### Crystals of space group Amm2: density, volume per atom and density of states near the Fermi level

Using the unnamed code at the LDA level, we calculated the density, volume per atom and density of states near the Fermi level of 9 crystals of space group Amm2. The values are listed below. No calculation was needed for the mean atomic mass, which is obtained from the formula.

```json
[
  {"crystal": "ScV2CoH6", "mean atomic mass (u)": 21, "density (g/cm³)": 4.998, "volume per atom (Å³)": 7.037, "DOS within 0.2 eV of the Fermi level (states/eV per atom)": 0.50},
  {"crystal": "YTi2CoH6", "mean atomic mass (u)": 25, "density (g/cm³)": 5.065, "volume per atom (Å³)": 8.184, "DOS within 0.2 eV of the Fermi level (states/eV per atom)": 0.47},
  {"crystal": "V2InCoH6", "mean atomic mass (u)": 28, "density (g/cm³)": 6.383, "volume per atom (Å³)": 7.328, "DOS within 0.2 eV of the Fermi level (states/eV per atom)": 0.45},
  {"crystal": "Ti6BC3", "mean atomic mass (u)": 33, "density (g/cm³)": 5.388, "volume per atom (Å³)": 10.295, "DOS within 0.2 eV of the Fermi level (states/eV per atom)": 0.74},
  {"crystal": "SrTaNb2O6", "mean atomic mass (u)": 55, "density (g/cm³)": 7.467, "volume per atom (Å³)": 12.240, "DOS within 0.2 eV of the Fermi level (states/eV per atom)": 0.33},
  {"crystal": "Mo6BC3", "mean atomic mass (u)": 62, "density (g/cm³)": 9.638, "volume per atom (Å³)": 10.726, "DOS within 0.2 eV of the Fermi level (states/eV per atom)": 0.55},
  {"crystal": "Ta3V2N5", "mean atomic mass (u)": 71, "density (g/cm³)": 12.371, "volume per atom (Å³)": 9.594, "DOS within 0.2 eV of the Fermi level (states/eV per atom)": 0.12},
  {"crystal": "In2Cu3Au3", "mean atomic mass (u)": 126, "density (g/cm³)": 13.489, "volume per atom (Å³)": 15.560, "DOS within 0.2 eV of the Fermi level (states/eV per atom)": 0.33},
  {"crystal": "CaGeSnPb5O2", "mean atomic mass (u)": 130, "density (g/cm³)": 9.322, "volume per atom (Å³)": 23.148, "DOS within 0.2 eV of the Fermi level (states/eV per atom)": 0.29}
]
```

The highest density here is that of In2Cu3Au3, 13.489 g/cm³, and the lowest is found for ScV2CoH6, 4.998 g/cm³. On the whole, the density is higher where the mean atomic mass is higher. The trend does not hold everywhere. Compare CaGeSnPb5O2 and Ta3V2N5, with a mean atomic mass of 130 u and 71 u respectively. Although CaGeSnPb5O2 has the higher mean atomic mass, its density of 9.322 g/cm³ is lower than the 12.371 g/cm³ found for Ta3V2N5. Why is CaGeSnPb5O2 less dense than Ta3V2N5 despite its heavier atoms? Its atoms occupy more room, 23.148 Å³ per atom compared with 9.594 Å³, and density is the mean atomic mass divided by the volume per atom.